### Calculated minimum direct gap, maximum zone-centre phonon frequency without LO shift and mean nearest-neighbour distance of crystals of space group Pmmm

Calculations with PBEsol in the unnamed plane-wave code gave the minimum direct gap, maximum zone-centre phonon frequency without LO shift and mean nearest-neighbour distance of the 10 crystals of space group Pmmm shown below. Some of these crystals exist only on paper. Calculations of this kind do not show which of them can be made.

```
crystal      minimum direct gap (eV)  max. phonon at Γ, no LO shift (cm⁻¹)  mean nearest-neighbour distance (Å)
Y3Sc4InN8                      0.182                                653.43                                 2.31
Ge3SnO8                        1.061                                836.15                                 1.91
Cs2Pb2I3Br3                    1.111                                116.85                                 3.24
TiGe3O8                        1.285                                819.35                                 1.90
Ti3GeO8                        1.423                                806.50                                 1.93
Ca3PbSe4                       1.936                                213.66                                 2.95
BaSrZrTiO6                     2.416                                782.51                                 2.16
BaSrHfSnO6                     3.610                                786.79                                 2.22
BaSrZrSnO6                     3.718                                778.67                                 2.22
Si3GeO8                        3.903                                911.93                                 1.79
```

Cs2Pb2I3Br3 shows the largest mean nearest-neighbour distance of the set, 3.24 Å, and Si3GeO8 the smallest, 1.79 Å. The mean nearest-neighbour distance and the maximum zone-centre phonon frequency without LO shift broadly move in opposite directions across the table. Compare Ge3SnO8 and TiGe3O8. The mean nearest-neighbour distance is larger for Ge3SnO8 (1.91 Å) than for TiGe3O8 (1.90 Å), while the maximum zone-centre phonon frequency without LO shift is higher for Ge3SnO8 (836.15 cm⁻¹) than for TiGe3O8 (819.35 cm⁻¹).